This table reports calculated maximum gap near the Fermi level, outward shift of the neighbours and maximum shift of a host atom for 9 point defects in crystals that contain boron. The calculations used PBE in the unnamed code.

| crystal | crystal structure | defect | max. gap near the Fermi level (eV) | mean outward shift of neighbours (Å) | max. shift of a host atom (Å) |
|---|---|---|---|---|---|
| BN | zinc blende | N vacancy, cell of 31 atoms | 3.5 | 0.06 | 0.056 |
| RbBe2BO3F2 | R32 | B vacancy, cell of 35 atoms | 4.6 | 0.12 | 0.119 |
| InBO3 | R-3c | In vacancy, cell of 39 atoms | 2.7 | 0.14 | 0.155 |
| GaBO3 | R-3c | Ga vacancy, cell of 39 atoms | 3.9 | 0.14 | 0.157 |
| BP | zinc blende | P-on-B antisite, cell of 54 atoms | 0.9 | 0.22 | 0.218 |
| BPO4 | I-4 | B vacancy, cell of 47 atoms | 6.1 | 0.15 | 0.223 |
| GaB5As6 | Cm | Ga-on-B antisite (site 4 of 5), cell of 36 atoms | 0.4 | 0.23 | 0.266 |
| AlGa3B2P6 | Cm | Ga-on-B antisite, cell of 36 atoms | 1.0 | 0.27 | 0.295 |
| AlB2P3 | Cmc2_1 | P-on-B antisite, cell of 72 atoms | 0.6 | 0.22 | 0.343 |

The data show a tendency for the outward shift of the neighbours to be larger in crystals whose maximum shift of a host atom is larger. The P-on-B antisite in AlB2P3 and the Ga-on-B antisite in GaB5As6 run counter to this trend. The maximum shift of a host atom is 0.343 Å for the P-on-B antisite in AlB2P3 and 0.266 Å for the Ga-on-B antisite in GaB5As6, whereas the outward shift of the neighbours is 0.22 Å and 0.23 Å, so that the outward shift of the neighbours of the P-on-B antisite in AlB2P3 is smaller despite its larger maximum shift of a host atom.